The lattice parameter a and density of crystals of the Cu3Au type

Below are calculated values of the lattice parameter a and density for 11 crystals of the Cu3Au type. The method is PBE, and the program is VASP. The column with the mean atomic mass is not a computed result. It is derived from the formula.

| crystal | a (Å) | density (g/cm³) | mean atomic mass (u) |
|---|---|---|---|
| BBi3 | 4.800 | 9.6 | 159 |
| Ba3Au | 5.602 | 5.8 | 152 |
| BiTe3 | 4.905 | 8.4 | 148 |
| Cd3Te | 4.697 | 7.5 | 116 |
| ScIn3 | 4.539 | 6.9 | 97 |
| Ru3N | 3.703 | 10.4 | 79 |
| YbAl3 | 4.229 | 5.6 | 63 |
| Si3Te | 4.235 | 4.6 | 53 |
| EuBe3 | 4.040 | 4.5 | 45 |
| CaO3 | 3.598 | 3.1 | 22 |
| AlH3 | 2.878 | 2.1 | 8 |

The lattice parameter a ranges from 2.878 Å for AlH3 to 5.602 Å for Ba3Au. Most crystals with a larger lattice parameter a also have a higher mean atomic mass. The rule is not strict. The tendency fails for Si3Te and Ru3N. Of the two, Si3Te has the larger lattice parameter a, with 4.235 Å against 3.703 Å. But the mean atomic mass of Si3Te is lower: 53 u against 79 u.